### Distance to the site's neighbours, change in volume per atom and maximum gap near the Fermi level for a set of point defects in crystals that contain silicon

Listed here are 12 point defects in crystals that contain silicon together with their distance to the site's neighbours, change in volume per atom and maximum gap near the Fermi level. The calculations used r2SCAN as implemented in VASP 6.6.1.

| crystal | crystal structure | defect | mean distance to neighbours (Å) | change in volume (%) | max. gap near the Fermi level (eV) |
|---|---|---|---|---|---|
| Si | Cmcm | Fe-doped, cell of 36 atoms | 2.27 | -0.64 | 0.37 |
| Si11Sn | P-4m2 | Ga-doped, cell of 48 atoms | 2.41 | -0.98 | 0.37 |
| SiGe3 | Cm | Ga-doped, cell of 24 atoms | 2.41 | 0.17 | 0.44 |
| Si4Ge5Sn | Cm | B-doped, cell of 30 atoms | 2.14 | -2.77 | 0.50 |
| Si3Ge5Sn2 | C2 | 6.67% C | 2.13 | -4.09 | 0.63 |
| SiC | wurtzite | Cl-doped, cell of 36 atoms | 2.41 | 3.68 | 1.97 |
| AlAgSiO4 | I-4 | Ge-doped, cell of 35 atoms | 1.77 | 1.96 | 2.46 |
| Si5GeN8 | R-3m | O-doped, cell of 28 atoms | 1.98 | 1.03 | 2.73 |
| Si3Ge3N8 | P-6 | O-doped, cell of 28 atoms | 1.81 | 1.73 | 3.13 |
| Cs2SiF6 | Fm-3m | Sb-doped, cell of 36 atoms | 2.03 | 2.86 | 3.86 |
| SiO2 | I-42d | 25% Li | 1.91 | 27.38 | 4.08 |
| K2SiF6 | Fm-3m | Rb-doped, cell of 36 atoms | 2.92 | 1.99 | 8.58 |

SiO2 with 25% Li and Si3Ge5Sn2 with 6.67% C mark the two ends of the range in change in volume per atom, with 27.38 % and -4.09 %. Crystals with a larger maximum gap near the Fermi level mostly have a larger change in volume per atom as well.

The trend does not hold for Si3Ge5Sn2 with 6.67% C and Fe-doped Si. Although the maximum gap near the Fermi level of Si3Ge5Sn2 with 6.67% C is larger (0.63 eV versus 0.37 eV), its change in volume per atom is smaller (-4.09 % versus -0.64 %). Another case runs against the tendency. The maximum gap near the Fermi level of O-doped Si3Ge3N8 (3.13 eV) is larger than that of Cl-doped SiC (1.97 eV), whereas the change in volume per atom of O-doped Si3Ge3N8 (1.73 %) is smaller than the change in volume per atom of Cl-doped SiC (3.68 %).